## Computed values for crystals that contain magnesium: formation energy and band gap

For 13 crystals that contain magnesium, the formation energy and band gap were calculated with PBE, using SIESTA, and are collected in the table below.

```
crystal                formation energy (eV/atom)  band gap (eV)
MgSiO3 (Cm)                               -2.4969          1.054
Mg3ZnO4 (Imma)                            -2.4125          2.487
Mg2Sn3O5 (C2/m)                           -1.5926          0.000
MgIr2O4 (spinel)                          -1.1188          1.080
MgPd (CsCl type)                          -0.7268          0.000
MgSnTe2 (R-3m)                            -0.5518          0.000
Mg2TiB6 (Cmmm)                            -0.4199          0.000
Li2MgIn (Heusler)                         -0.2447          0.000
BaCaMg2Zn2 (Amm2)                         -0.1267          0.000
MgNiBi (half-Heusler)                     -0.1074          0.000
MgRuP2 (R3m)                              -0.0730          0.000
Ba2Mg3ZrHfCo2 (Pm)                         0.1169          0.000
MgZrOs2C4 (P4mm)                           0.3504          0.000
```

The highest formation energy belongs to MgZrOs2C4, at 0.3504 eV/atom. The lowest formation energy belongs to MgSiO3, at -2.4969 eV/atom. The band gap mostly runs against the formation energy: crystals with a higher formation energy generally show a smaller band gap. Not every pair follows the tendency. Mg3ZnO4 has the higher formation energy (-2.4125 eV/atom, compared with -2.4969 eV/atom for MgSiO3), yet its band gap is larger (2.487 eV, compared with 1.054 eV). A mean formation energy of -1.9052 eV/atom is found for the 4 crystals that contain oxygen, against -0.1981 eV/atom for the remaining ones.

Calculations of this kind do not show whether all of these crystals can be made, and some of them exist only on paper.